The table below lists the maximum shift of a host atom and maximum gap near the Fermi level of 6 lithium interstitials in crystals that contain carbon. All values were calculated with GFN1-xTB in tblite.

| crystal | crystal structure | defect | max. shift of a host atom (Å) | max. gap near the Fermi level (eV) |
|---|---|---|---|---|
| GeC7 | P-43m | Li interstitial, cell of 65 atoms | 0.18 | 4.251 |
| GeC3 | P-4m2 | Li interstitial, cell of 33 atoms | 0.15 | 2.787 |
| C | diamond | Li interstitial, cell of 33 atoms | 0.11 | 5.794 |
| Si4SnC5 | P3m1 | Li interstitial, cell of 31 atoms | 0.09 | 1.640 |
| SiC | I-4m2 | Li interstitial, +1% biaxial strain in the (001) plane, cell of 33 atoms | 0.09 | 1.794 |
| Si7SnC8 | Pm | Li interstitial, cell of 33 atoms | 0.09 | 2.058 |

Of all the entries, the Li interstitial in C shows the largest maximum gap near the Fermi level (5.794 eV), while the Li interstitial in Si4SnC5 shows the smallest maximum gap near the Fermi level (1.640 eV). The maximum shift of a host atom and the maximum gap near the Fermi level vary largely in the same direction: a larger maximum shift of a host atom usually coincides with a larger maximum gap near the Fermi level. The Li interstitial in GeC7 and the Li interstitial in C do not follow the tendency. The maximum shift of a host atom is 0.18 Å for the Li interstitial in GeC7 and 0.11 Å for the Li interstitial in C, so larger for the Li interstitial in GeC7, while the maximum gap near the Fermi level of the Li interstitial in GeC7 (4.251 eV) is smaller than that of the Li interstitial in C (5.794 eV). On average, the maximum gap near the Fermi level is 1.831 eV for the 3 crystals that contain silicon and 4.277 eV for the others.